Results for crystals that contain aluminium: volume per atom and formation energy

Calculations with PBE in VASP give the volume per atom and formation energy of 12 crystals that contain aluminium. The table collects the results.

```
crystal                    volume per atom (Å³)  formation energy (eV/atom)
AlInO3 (cubic perovskite)                10.268                      -1.836
GdAl2GaO6 (R3)                           10.430                      -2.736
La2YAlO6 (R-3)                           13.313                      -3.344
Al4NiAgRu2 (R-3m)                        13.790                      -0.479
AlCuPt2 (P4/mmm)                         14.113                      -0.702
TaAlAgRu (F-43m)                         15.994                      -0.084
Mg3Al2S6 (Pnnm)                          20.758                      -1.258
AlGa2Sb2N (Imm2)                         22.243                      -0.040
Al2In3As2P3 (R3m)                        25.251                      -0.332
AlGa4Sb3As2 (R3m)                        27.595                      -0.211
Al2Ga2Sb3As (R3m)                        28.486                      -0.190
Al3In2Sb4As (Imm2)                       31.150                      -0.168
```

Of all entries, AlGa2Sb2N has the highest formation energy (-0.040 eV/atom). At the other end stands La2YAlO6, with -3.344 eV/atom. The formation energy and the volume per atom tend to rise together. Where the formation energy is higher, the volume per atom is mostly larger too. Not every pair follows this. TaAlAgRu has a formation energy of -0.084 eV/atom, and Al2In3As2P3 one of -0.332 eV/atom. The volume per atom of TaAlAgRu is smaller, however, at 15.994 Å³ compared with 25.251 Å³.